The table below lists the density of states near the Fermi level and formation energy of 9 crystals that contain mercury, which I calculated with PBE in VASP. The mean atomic mass did not need a calculation and simply followed from the chemical formula.

| crystal | structure | DOS within 0.2 eV of the Fermi level (states/eV per atom) | formation energy (eV/atom) | mean atomic mass (u) |
|---|---|---|---|---|
| LiHgO | P4/mmm | 0.21 | −0.870 | 75 |
| KNaInHg | P4/nmm | 0.59 | −0.102 | 94 |
| NaSrInHg | P4/nmm | 0.64 | −0.316 | 107 |
| Hg2PF | R3m | 0.22 | −0.386 | 113 |
| Hg2PBr | R3m | 0.12 | −0.127 | 128 |
| Rb5Hg3 | P3m1 | 0.65 | −0.117 | 129 |
| NiHg | P4/mmm | 0.66 | 0.217 | 130 |
| BeHg2 | Amm2 | 0.29 | 0.322 | 137 |
| Hg5Te4S | I4/mmm | 0.59 | 0.013 | 155 |

Crystals with a higher formation energy mostly had a higher mean atomic mass as well. KNaInHg and Hg2PF did not fit this. The formation energy of KNaInHg was higher (−0.102 eV/atom against −0.386 eV/atom), but its mean atomic mass was lower, 94 u against 113 u.